The workflow computed change in volume per atom and substitution energy for 13 point defects in crystals that contain lead. It used PBEsol as the method and VASP as the program. The results are collected in the following table.

```json
[
  {"crystal": "Si5PbC6", "crystal structure": "Cm", "defect": "Ge-doped, cell of 24 atoms", "change in volume (%)": 1.044, "substitution energy (eV)": 1.03},
  {"crystal": "PbO2", "crystal structure": "rutile", "defect": "S-doped, cell of 24 atoms", "change in volume (%)": 3.722, "substitution energy (eV)": 2.20},
  {"crystal": "La4Pb3", "crystal structure": "I-43d", "defect": "Ag-doped, cell of 28 atoms", "change in volume (%)": -1.151, "substitution energy (eV)": 1.68},
  {"crystal": "PbF2", "crystal structure": "Pnma", "defect": "In-doped, cell of 24 atoms", "change in volume (%)": -1.065, "substitution energy (eV)": 1.27},
  {"crystal": "SnPb3Te3Se", "crystal structure": "P4/mmm", "defect": "Bi-doped, cell of 32 atoms", "change in volume (%)": 0.477, "substitution energy (eV)": 1.50},
  {"crystal": "Si3Pb", "crystal structure": "P-4m2", "defect": "Ga-doped, cell of 32 atoms", "change in volume (%)": -1.895, "substitution energy (eV)": -0.81},
  {"crystal": "Nb3Pb", "crystal structure": "Pm-3n", "defect": "Sb-doped, cell of 32 atoms", "change in volume (%)": -0.431, "substitution energy (eV)": -1.60},
  {"crystal": "SnPbSeS", "crystal structure": "R3m", "defect": "Sb-doped, cell of 28 atoms", "change in volume (%)": -0.623, "substitution energy (eV)": 1.13},
  {"crystal": "Ag5Pb2O6", "crystal structure": "P-31m", "defect": "N-doped, cell of 26 atoms", "change in volume (%)": -0.894, "substitution energy (eV)": 2.92},
  {"crystal": "Sn2PbC3", "crystal structure": "P3m1", "defect": "Al-doped, cell of 24 atoms", "change in volume (%)": -2.136, "substitution energy (eV)": -0.58},
  {"crystal": "Sc2SnPbO6", "crystal structure": "R3", "defect": "Ti-doped, cell of 30 atoms", "change in volume (%)": -0.750, "substitution energy (eV)": 1.49},
  {"crystal": "Pb2CBr2O3", "crystal structure": "P4/mbm", "defect": "Te-doped, cell of 32 atoms", "change in volume (%)": 0.886, "substitution energy (eV)": 2.63},
  {"crystal": "TiSnPb2O6", "crystal structure": "P4mm", "defect": "Ta-doped, cell of 40 atoms", "change in volume (%)": 0.352, "substitution energy (eV)": -3.36}
]
```

The substitution energy ranges from -3.36 eV for Ta-doped TiSnPb2O6 to 2.92 eV for N-doped Ag5Pb2O6. In this table, the change in volume per atom and the substitution energy show no clear relation.

The defects are neutral. Their energies refer to atoms exchanged with the pure elements.